**Calculated minimum direct gap, volume per atom and lattice parameter c of crystals of space group R3c that contain oxygen**

The table below gives the minimum direct gap, volume per atom and lattice parameter c for 7 crystals of space group R3c that contain oxygen. All values were obtained from HSE06 calculations carried out in the unnamed code.

| crystal | minimum direct gap (eV) | volume per atom (Å³) | c (Å) |
|---|---|---|---|
| CrBiO3 | 3.82 | 11.9 | 13.6196 |
| ScCrO3 | 4.62 | 10.5 | 13.6928 |
| MgTiO3 | 5.39 | 10.1 | 13.6988 |
| LiNbO3 | 5.17 | 10.5 | 13.8445 |
| BiFeO3 | 3.57 | 12.6 | 13.9796 |
| CdSnO3 | 2.50 | 12.3 | 14.0585 |
| InBiO3 | 4.53 | 14.6 | 14.7603 |

In general, the minimum direct gap decreases as the volume per atom increases, so that a larger volume per atom mostly goes with a smaller minimum direct gap. This trend is not without exceptions. InBiO3 has a larger volume per atom than CdSnO3 (14.6 Å³ against 12.3 Å³), yet its minimum direct gap is larger (4.53 eV against 2.50 eV).